Using Quantum ESPRESSO and PBEsol, I worked out the mean nearest-neighbour distance and degree of spin polarisation near the Fermi level of 14 crystals that contain nickel. The results are gathered in the table.

```
crystal      structure  mean nearest-neighbour distance (Å)  degree of spin polarisation (%)
Co2Ni        CdI2 type                               2.4275                            67.49
Fe3Ni3Pt2         P4mm                               2.5365                            48.18
NiCu            P4/nmm                               2.4480                            57.46
ZnCo2Ni         P4/mmm                               2.4525                            71.78
Co2Ni2Pd          R-3m                               2.4489                            72.91
CoNi6Cu         P4/mmm                               2.4415                            71.81
CoNi              R-3m                               2.4426                            71.58
NiPd3         P6_3/mmc                               2.6543                            67.71
Fe3Co2Ni         P-3m1                               2.4155                            74.73
Mn2FeNi3          Pmmm                               2.4828                            30.67
FeNiPt2          P-6m2                               2.6265                            60.44
Ti2Ta2NiRu5       P4mm                               2.6164                            16.26
NaNiO2            R-3m                               2.0593                            99.15
Al3Co2Ni2         R-3m                               2.4545                            46.77
```

The degrees of spin polarisation near the Fermi level range from 16.26 % for Ti2Ta2NiRu5 up to 99.15 % for NaNiO2. As a rule of thumb, the degree of spin polarisation near the Fermi level and the mean nearest-neighbour distance pull in opposite directions here: where the degree of spin polarisation near the Fermi level is higher, the mean nearest-neighbour distance tends to be smaller. NiPd3 and Al3Co2Ni2 break the pattern. With 67.71 %, NiPd3 has the higher degree of spin polarisation near the Fermi level (against 46.77 % for Al3Co2Ni2), while its mean nearest-neighbour distance of 2.6543 Å is larger than the 2.4545 Å of Al3Co2Ni2.